For 8 crystals that contain copper, density and shear modulus were calculated with MACE-MPA-0 in MACE and are given in the table.

```
crystal    structure  density (g/cm³)  shear modulus (GPa)
Cu4SiGeS6         P1              4.2                29.76
GaCuSi2O6         R3              5.1                47.17
Al8Cu3Rh          C2              4.7                41.82
NiCu5Sn2        Pmm2              9.0                39.52
GaInCuO4        Imma              6.2                45.97
ZrCu2Au      Heusler             10.9                41.63
NiCu2Sn         Ama2              9.1                44.35
AlNiCuRh        Pmm2              8.3                58.58
```

Sorting by shear modulus gave no clear order in density.

It remains open from these calculations whether all the crystals can be made. Several are only hypothetical.